## Computed transverse speed of sound, Poisson's ratio and minimum optical phonon frequency of crystals that contain silver

Below are 10 crystals that contain silver with their transverse speed of sound, Poisson's ratio and minimum optical phonon frequency. All values are calculated: PBEsol, run in the unnamed plane-wave code.

| crystal | transverse speed of sound (km/s) | Poisson's ratio | min. optical phonon at Γ (cm⁻¹) |
|---|---|---|---|
| Co2AgW (P4/mmm) | 2.2 | 0.3869 | 63.6 |
| In3NiAg (P3m1) | 2.0 | 0.3221 | 75.0 |
| TiAlAg (I4mm) | 3.1 | 0.2820 | 133.7 |
| Ag2GeO3 (Pmmn) | 2.0 | 0.3822 | 37.3 |
| LaAg2BiSe2O2 (P4mm) | 2.0 | 0.3224 | 37.1 |
| Al2CuAgTe4 (I-42m) | 1.9 | 0.3322 | 45.5 |
| AgRh3 (P4/mmm) | 3.0 | 0.2926 | 105.1 |
| CdAg2GeSe4 (I-42m) | 1.6 | 0.3788 | 26.1 |
| Li3Ag5O4 (C2/m) | 1.4 | 0.4001 | −189.2 |
| Ag2SnTe3 (Cmc2_1) | 1.4 | 0.3689 | 19.8 |

Of all entries, TiAlAg has the highest minimum optical phonon frequency (133.7 cm⁻¹) and Li3Ag5O4 the lowest (−189.2 cm⁻¹). The transverse speed of sound and the minimum optical phonon frequency tend to rise together in this table.

LaAg2BiSe2O2 and Al2CuAgTe4 go against this. LaAg2BiSe2O2 has the higher transverse speed of sound (2.0 km/s against 1.9 km/s), yet its minimum optical phonon frequency is lower: 37.1 cm⁻¹ against 45.5 cm⁻¹. 3 crystals contain oxygen. Their minimum optical phonon frequency averages −38.3 cm⁻¹, against 67.0 cm⁻¹ for the remaining ones. Where the table shows a frequency below zero, the mode is imaginary. So the structure, in this form, is not stable.